Crystals of the NiAs type and their lattice parameter c and mean nearest-neighbour distance

The table holds calculated lattice parameter c and mean nearest-neighbour distance. It covers 14 crystals of the NiAs type. The calculations used vdW-DF-C09 in SIESTA 5.4.2. The mass column needs no calculation. The formula fixes it.

| crystal | c (Å) | mean atomic mass (u) | mean nearest-neighbour distance (Å) |
|---|---|---|---|
| TiS | 6.45 | 40 | 2.46 |
| MoN | 5.48 | 55 | 2.17 |
| PdTe | 5.66 | 117 | 2.80 |
| TiSi | 8.32 | 38 | 2.66 |
| PdBi | 5.69 | 158 | 2.85 |
| TiN | 5.10 | 31 | 2.11 |
| MgO | 5.15 | 20 | 2.13 |
| NiTe | 5.21 | 93 | 2.63 |
| NiAs | 5.00 | 67 | 2.44 |
| MgSe | 6.44 | 52 | 2.75 |
| BN | 4.03 | 12 | 1.76 |
| SiGe | 6.01 | 50 | 2.64 |
| MgS | 6.18 | 28 | 2.61 |
| SiC | 4.79 | 20 | 2.05 |

The lattice parameter c and the mean nearest-neighbour distance tend to rise together. A larger lattice parameter c usually comes with a larger mean nearest-neighbour distance. An exception: TiS has a larger lattice parameter c than PdTe (6.45 Å against 5.66 Å). Its mean nearest-neighbour distance is smaller all the same (2.46 Å against 2.80 Å). The tendency also fails for TiSi compared with PdBi. TiSi has the larger lattice parameter c (8.32 Å against 5.69 Å). Its mean nearest-neighbour distance is nevertheless smaller (2.66 Å against 2.85 Å).